## Net spin moment per atom, work function and density of states near the Fermi level across films with (10-10) faces

The following table collects calculated values of the net spin moment per atom, work function and density of states near the Fermi level for 8 films with (10-10) faces. Each value was obtained with r2SCAN, as implemented in VASP 6.6.1. The structures were not relaxed at the level used here. They were relaxed beforehand with PBEsol.

<table>
<tr><th>crystal</th><th>crystal structure</th><th>film</th><th>net moment per atom (μB)</th><th>work function (eV)</th><th>DOS within 0.2 eV of the Fermi level (states/eV per atom)</th></tr>
<tr><td>CrTe(10-10)</td><td>NiAs type</td><td>7.0 Å</td><td>2.0</td><td>4.6</td><td>0.2</td></tr>
<tr><td>MnBi(10-10)</td><td>NiAs type</td><td>7.3 Å</td><td>1.9</td><td>4.4</td><td>0.4</td></tr>
<tr><td>Mn3Sb2P(10-10)</td><td>–</td><td>10 Å, P at the surface</td><td>1.8</td><td>4.7</td><td>0.4</td></tr>
<tr><td>CoSn(10-10)</td><td>P6/mmm</td><td>10.5 Å</td><td>0.5</td><td>4.3</td><td>0.6</td></tr>
<tr><td>Ta2VN3(10-10)</td><td>–</td><td>8 Å, V at the surface</td><td>0.3</td><td>3.2</td><td>0.4</td></tr>
<tr><td>Ba2TiMnTeSe5(10-10)</td><td>–</td><td>12 Å, Te at the surface</td><td>0.3</td><td>4.2</td><td>0.3</td></tr>
<tr><td>Ba2TiMnSe6(10-10)</td><td>P-3m1</td><td>6.0 Å</td><td>0.3</td><td>4.1</td><td>0.3</td></tr>
<tr><td>Nb3MoN4(10-10)</td><td>–</td><td>10 Å, Mo at the surface</td><td>0.2</td><td>3.8</td><td>0.2</td></tr>
</table>

The table shows a tendency for the work function to grow as the net spin moment per atom grows. The tendency does not hold for CrTe(10-10) and Mn3Sb2P(10-10): CrTe(10-10) has the larger net spin moment per atom, 2.0 μB against 1.8 μB, but a smaller work function, 4.6 eV against 4.7 eV. The net spin moment per atom ranges from 0.2 μB for Nb3MoN4(10-10) to 2.0 μB for CrTe(10-10).